# Table of mean nearest-neighbour distance and density for crystals that contain sulfur

The following table gives mean nearest-neighbour distance and density for 11 crystals that contain sulfur, as calculated by UPET at the PET-MAD-S 1.6+D3(BJ) level. The mean atomic mass listed for each crystal follows directly from its formula.

| crystal | structure | mean nearest-neighbour distance (Å) | mean atomic mass (u) | density (g/cm³) |
|---|---|---|---|---|
| WMoSe3S | P2_1/m | 2.461 | 91.46 | 7.6 |
| LaSO | Cmce | 2.288 | 62.32 | 5.4 |
| Hf2Se3S3 | Pm | 2.427 | 86.26 | 6.5 |
| Cs4Au6S5 | P31m | 2.631 | 124.92 | 6.6 |
| ZrHf3Si4S4 | I4mm | 2.586 | 72.27 | 7.3 |
| Zn2BeHg3S6 | Cm | 2.302 | 77.83 | 6.1 |
| InAgTeS | I2_12_12_1 | 2.581 | 95.59 | 5.6 |
| Ti3Si4SnS16 | I-4m2 | 2.221 | 36.98 | 2.7 |
| GaInS2 | Pm | 2.367 | 62.17 | 4.4 |
| HfS3 | P2_1/m | 2.326 | 68.67 | 5.6 |
| Cd4SeS3 | Cm | 2.543 | 78.10 | 5.0 |

Mean nearest-neighbour distance: maximum 2.631 Å for Cs4Au6S5, minimum 2.221 Å for Ti3Si4SnS16. Crystals with a larger mean nearest-neighbour distance tend to have a higher mean atomic mass. ZrHf3Si4S4 and WMoSe3S do not follow this tendency. The mean nearest-neighbour distance of ZrHf3Si4S4 is larger (2.586 Å vs. 2.461 Å), yet its mean atomic mass is lower than that of WMoSe3S (72.27 u vs. 91.46 u).